For 11 crystals of two elements, Fermi velocity and density of states near the Fermi level were calculated with v2-sregTM using VASP 6.6.1. The results are given below. Prior to these calculations, all structures had been relaxed with PBEsol. Mean atomic masses are derived from the formulas, not from the calculations.

| crystal | mean Fermi velocity (×10⁵ m/s) | mean atomic mass (u) | DOS within 0.2 eV of the Fermi level (states/eV per atom) |
|---|---|---|---|
| NiAg (P4/mmm) | 3.18 | 83.28 | 1.08 |
| TiPd (P2_1/m) | 3.03 | 77.14 | 1.05 |
| FeSe (NiAs type) | 2.97 | 67.41 | 1.00 |
| TiCu (Pmma) | 3.04 | 55.71 | 0.97 |
| TiCo3 (Cu3Au type) | 2.71 | 56.17 | 0.94 |
| TiPt (P2_1/m) | 3.57 | 121.47 | 0.85 |
| TiIr (Pmma) | 4.15 | 120.04 | 0.81 |
| MnNi (CsCl type) | 3.12 | 56.82 | 0.76 |
| VPd3 (I4/mmm) | 3.23 | 92.55 | 0.76 |
| FeCo3 (Cu3Au type) | 4.04 | 58.16 | 0.73 |
| HfSe (NiAs type) | 5.26 | 128.73 | 0.26 |

Fermi velocity and density of states near the Fermi level tend to move in opposite directions here. Crystals with a higher Fermi velocity mostly show a lower density of states near the Fermi level. Compared with TiCo3, NiAg has a higher Fermi velocity (3.18 ×10⁵ m/s against 2.71 ×10⁵ m/s) but a higher density of states near the Fermi level (1.08 states/eV per atom against 0.94 states/eV per atom), contrary to the tendency. The comparison of TiPt with MnNi runs against the tendency too: Fermi velocity is 3.57 ×10⁵ m/s for TiPt and 3.12 ×10⁵ m/s for MnNi, so TiPt has the higher Fermi velocity, but density of states near the Fermi level is 0.85 states/eV per atom for TiPt and 0.76 states/eV per atom for MnNi, which makes it higher for TiPt. The highest density of states near the Fermi level in the table belongs to NiAg (1.08 states/eV per atom), the lowest to HfSe (0.26 states/eV per atom).